This table contains 8 crystals that contain lead. Their density, volume per atom and effective electron mass were computed with PBE+D3(BJ) in GPAW.

```
crystal    structure  density (g/cm³)  volume per atom (Å³)  electron mass (mₑ)
PbO             Pbcm            9.550                19.404                0.32
CdPbI4          P3m1            5.966                38.373                0.51
HgPb2I6         P3m1            6.397                39.701                0.78
PbI2          P6_3mc            6.089                41.905                0.33
SnPbI6            R3            5.527                40.831                0.89
ZrGePb2O6       Amm2            8.146                13.744                0.43
ZrGePb2O6       I4mm            8.746                12.801                0.29
ZrPbI2O2        P4mm            6.982                23.157                0.84
```

- The effective electron mass ranges from 0.29 mₑ for ZrGePb2O6 (I4mm) to 0.89 mₑ for SnPbI6.
- A general tendency is observed for the density to fall as the effective electron mass rises.
- An exception is formed by ZrPbI2O2 and CdPbI4: ZrPbI2O2 has the larger effective electron mass (0.84 mₑ against 0.51 mₑ), yet its density is higher (6.982 g/cm³ against 5.966 g/cm³).
- The 5 crystals that contain iodine have a mean effective electron mass of 0.67 mₑ, against 0.35 mₑ for the remaining ones.